The values of density and mean nearest-neighbour distance below were calculated, not measured. They cover 16 crystals that contain sulfur and were obtained with r2SCAN+D3(BJ) in GPAW 26.7.0.

| crystal | structure | density (g/cm³) | mean nearest-neighbour distance (Å) |
|---|---|---|---|
| K2S | antifluorite | 1.867 | 3.170 |
| Sr2SeS | P4/mmm | 4.130 | 3.064 |
| CdHgTeS | P3m1 | 6.584 | 2.627 |
| HfSnTeS3 | Pm | 5.595 | 2.603 |
| ZrSnSe2S2 | Cm | 4.861 | 2.598 |
| TiSnSe3S | P3m1 | 5.188 | 2.586 |
| Ga4Hg4Se7S | P3m1 | 6.944 | 2.574 |
| Zr3HfS8 | P-3m1 | 4.353 | 2.549 |
| ZrHf2S6 | P-3m1 | 5.272 | 2.548 |
| ZnS | NiAs type | 5.020 | 2.526 |
| MgCdSeS | P3m1 | 4.064 | 2.519 |
| W2Se3S | R3m | 8.867 | 2.473 |
| W2Se3S | Pm | 8.858 | 2.466 |
| NbW3Se3S5 | Pm | 7.427 | 2.452 |
| LiInS2 | I-42d | 3.446 | 2.430 |
| Na3BS3 | C2/c | 2.115 | 2.238 |

The mean nearest-neighbour distance ranges from 2.238 Å for Na3BS3 to 3.170 Å for K2S. The mean nearest-neighbour distance and the density show no clear relation in this table. The mean nearest-neighbour distance hardly separates NbW3Se3S5 (2.452 Å) from LiInS2 (2.430 Å). The density does, at 7.427 g/cm³ and 3.446 g/cm³.